Young's modulus, mean nearest-neighbour distance, Debye temperature and bulk modulus of crystals of space group P4/nmm that contain molybdenum

Each row is one of 7 crystals of space group P4/nmm that contain molybdenum, and the columns give its Young's modulus, mean nearest-neighbour distance, Debye temperature and bulk modulus as calculated with PET-OMat-S using UPET 0.3.1.

| crystal | Young's modulus (GPa) | mean nearest-neighbour distance (Å) | elastic Debye temperature (K) | bulk modulus (GPa) |
|---|---|---|---|---|
| NbMoN | 363 | 2.1740 | 568 | 279 |
| MoSiGe | 314 | 2.6154 | 565 | 167 |
| MoO3 | 148 | 1.8028 | 520 | 84 |
| TiCuMo | 198 | 2.6360 | 423 | 166 |
| FeCoPtMo | 232 | 2.6292 | 374 | 190 |
| NbMo | 167 | 2.7770 | 336 | 209 |
| Cu3Mo2 | 65 | 2.5817 | 220 | 176 |

As a rule, the higher the Young's modulus, the higher the Debye temperature, though not without exceptions. MoO3 and FeCoPtMo break the rule: FeCoPtMo has a higher Young's modulus (232 GPa against 148 GPa) and still a lower Debye temperature (374 K against 520 K). NbMoN has the highest Debye temperature, 568 K, and Cu3Mo2 the lowest, 220 K.